Below you will find 8 films with (001) faces that contain silver, each with its surface energy, mean nearest-neighbour distance and work function. These numbers were calculated, not measured: the method is r2SCAN, and the program is the unnamed code.

| crystal | crystal structure | film | surface energy (J/m²) | mean nearest-neighbour distance (Å) | work function (eV) |
|---|---|---|---|---|---|
| ZrAg(001) | P4/nmm | 19.6 Å | 2.5 | 2.897 | 3.983 |
| Zr2Ag(001) | I4/mmm | 11.9 Å | 2.5 | 2.999 | 3.744 |
| AlAg8(001) | I4/mmm | 4.1 Å | 1.0 | 2.774 | 4.310 |
| Ag(001) | fcc | 6.1 Å | 1.0 | 2.872 | 4.292 |
| Cu2AgSn(001) | Cmcm | 6.6 Å | 0.9 | 2.682 | 4.560 |
| Al5Ag(001) | P2/m | 13.9 Å | 0.9 | 2.816 | 4.101 |
| Al3Ag(001) | P2/c | 12.1 Å | 0.8 | 2.801 | 4.069 |
| CuAgSn(001) | I4/mmm | 12.8 Å | 0.5 | 2.701 | 4.362 |

As a general tendency, the mean nearest-neighbour distance is larger where the surface energy is higher. Here is one case that does not fit: the surface energy is 1.0 J/m² for AlAg8(001) and 0.9 J/m² for Al5Ag(001), while the mean nearest-neighbour distance is 2.774 Å for AlAg8(001) and 2.816 Å for Al5Ag(001), so AlAg8(001) has the smaller mean nearest-neighbour distance of the two.